What follows are calculated mean nearest-neighbour distance, band gap and density for 16 crystals of space group Pnma that contain tin. I did the calculations in VASP 6.6.1 at the PBEsol level. Keep in mind that the mean atomic mass is not a computed result. It is fixed by the composition.

\begin{tabular}{lrrrr}
\hline
crystal & mean nearest-neighbour distance (Å) & band gap (eV) & density (g/cm³) & mean atomic mass (u) \\
\hline
GaSnBO4 & 1.654 & 2.908 & 5.16 & 38 \\
HfSn & 2.848 & 0.000 & 11.32 & 149 \\
CePtSn & 2.793 & 0.000 & 11.38 & 151 \\
ZnSnO3 & 2.016 & 1.236 & 6.96 & 46 \\
Al2SnO5 & 1.810 & 2.519 & 4.47 & 32 \\
CsSnBr3 & 3.028 & 2.250 & 4.56 & 98 \\
HfSnO3 & 2.118 & 2.270 & 8.32 & 69 \\
LaPtSn & 2.847 & 0.000 & 10.73 & 151 \\
SnSe & 2.766 & 0.000 & 6.39 & 99 \\
SnPbO3 & 2.164 & 1.542 & 9.19 & 75 \\
SrSnS3 & 2.630 & 0.676 & 4.53 & 61 \\
NiSn & 2.525 & 0.000 & 9.10 & 89 \\
CeNiSn & 2.667 & 0.000 & 8.65 & 106 \\
SrSnO3 & 2.155 & 1.964 & 6.36 & 51 \\
CsSnI3 & 3.244 & 1.918 & 4.91 & 126 \\
InSnBr3 & 2.940 & 1.695 & 4.97 & 95 \\
\hline
\end{tabular}

There is a loose tendency for crystals with a higher mean atomic mass to have a smaller band gap. One case that goes against this is CsSnBr3 and ZnSnO3: CsSnBr3 has the higher mean atomic mass of the two (98 u against 46 u), yet its band gap of 2.250 eV is larger than the 1.236 eV of ZnSnO3. Take CsSnBr3 and SnSe: the mean atomic mass hardly differs (98 u against 99 u), while the band gap goes from 2.250 eV to 0.000 eV.